Calculations with r2SCAN, run in the unnamed code, supply the distance to the site's neighbours and change in volume per atom of the 14 point defects in crystals that contain niobium in the table.

| crystal | crystal structure | defect | mean distance to neighbours (Å) | change in volume (%) |
|---|---|---|---|---|
| Nb3In | Pm-3n | Ti-doped, cell of 32 atoms | 3.087 | -0.1 |
| Nb5Ge3B | P6_3/mcm | 8.33% Sb | 2.962 | 1.2 |
| Nb | bcc | Lu-doped, cell of 32 atoms | 2.960 | 1.2 |
| BaNb4O6 | P4/mmm | Ca-doped, cell of 44 atoms | 2.903 | -0.7 |
| NbAs2 | I4/mmm | 11.1% Ti | 2.794 | -0.4 |
| TiNbB2 | Amm2 | Ta-doped, cell of 28 atoms | 2.422 | 0.4 |
| LiNb3O8 | Cmcm | Pb-doped, cell of 48 atoms | 2.341 | -3.4 |
| Nb4C3 | R-3m | O-doped, cell of 28 atoms | 2.332 | 0.2 |
| NbC | rock salt | 12.5% N | 2.300 | -0.4 |
| NbN | WC type | 12.5% C, −0.5% biaxial strain in the (0001) plane | 2.222 | -0.2 |
| HfNb3O6 | R-3 | Y-doped, cell of 40 atoms | 2.220 | 1.2 |
| Ta2NbC3 | P-3m1 | Ti-doped, cell of 24 atoms | 2.217 | -0.8 |
| TiNbO4 | I-4m2 | Hf-doped, cell of 30 atoms | 2.074 | 2.4 |
| Ta3NbN4O4 | Cm | 12.5% C | 1.995 | 1.0 |

Pb-doped LiNb3O8 has the smallest change in volume per atom of the set and Hf-doped TiNbO4 the largest, with -3.4 % and 2.4 %. Knowing the distance to the site's neighbours of a crystal here tells little about its change in volume per atom.